We calculated the net spin moment per atom and volume per atom of 7 crystals that contain iron with PBE in VASP 6.6.1, and the table collects the results. The formula alone fixes the mean atomic mass, so this column is not a calculated result.

```
crystal     structure  mean atomic mass (u)  net moment per atom (μB)  volume per atom (Å³)
FeOsWB2          Pnnm                  90.3                       0.0                 10.38
GaFe2Co3       P4/mmm                  59.7                       1.6                 11.69
YGa2Fe6Ge4       Cmcm                  65.7                       0.7                 14.02
Ta4Fe2B         Fd-3m                 120.9                       0.0                 14.61
ZrFeAs           Pnma                  74.0                       0.0                 15.32
FeAsP        P4_12_12                  53.9                       0.5                 16.15
Nb5FeSn2       I4/mcm                  94.7                       0.2                 18.35
```

Comparing any two crystals, the one with the higher mean atomic mass usually has the smaller net spin moment per atom. For Nb5FeSn2 and ZrFeAs, the mean atomic mass is 94.7 u and 74.0 u, and the net spin moment per atom is 0.2 μB and 0.0 μB. Here the crystal with the higher mean atomic mass has the larger net spin moment per atom, against the tendency.